### Crystals of space group Pmm2 that contain oxygen: formation energy and mean nearest-neighbour distance

This entry covers 14 crystals of space group Pmm2 that contain oxygen. Their formation energy and mean nearest-neighbour distance come from SevenNet-l3i5 calculations run in SevenNet.

| crystal | formation energy (eV/atom) | mean nearest-neighbour distance (Å) |
|---|---|---|
| Zr2HfTiO8 | -3.2176 | 2.04 |
| Ba3HfTi2O9 | -3.1822 | 2.14 |
| Ba2ZrTiO6 | -3.1547 | 2.16 |
| Sr2ZrTiO6 | -3.1520 | 2.13 |
| Ca2ZrTiO6 | -3.1106 | 2.01 |
| BaCaTi2O6 | -3.0841 | 2.03 |
| KLaTi2O6 | -3.0577 | 2.07 |
| Hf3SnO8 | -2.9913 | 2.05 |
| BaHf2PbO6 | -2.9702 | 2.20 |
| CaHf2PbO6 | -2.9310 | 2.13 |
| Ca2NbBiO6 | -2.2970 | 2.07 |
| KNaLa2Sn4O12 | -2.1186 | 2.15 |
| TiSnPb2O6 | -1.8398 | 2.07 |
| CaSn2PbO6 | -1.7315 | 2.14 |

Sorting the crystals by mean nearest-neighbour distance does not bring any clear order into the formation energy. Of all the crystals listed, BaHf2PbO6 comes out with the largest mean nearest-neighbour distance (2.20 Å), while Ca2ZrTiO6 has the smallest (2.01 Å). In the series Ca2ZrTiO6 2.01 Å, Sr2ZrTiO6 2.13 Å, Ba2ZrTiO6 2.16 Å, only one element changes, moving down its group, and the mean nearest-neighbour distance goes up at every step.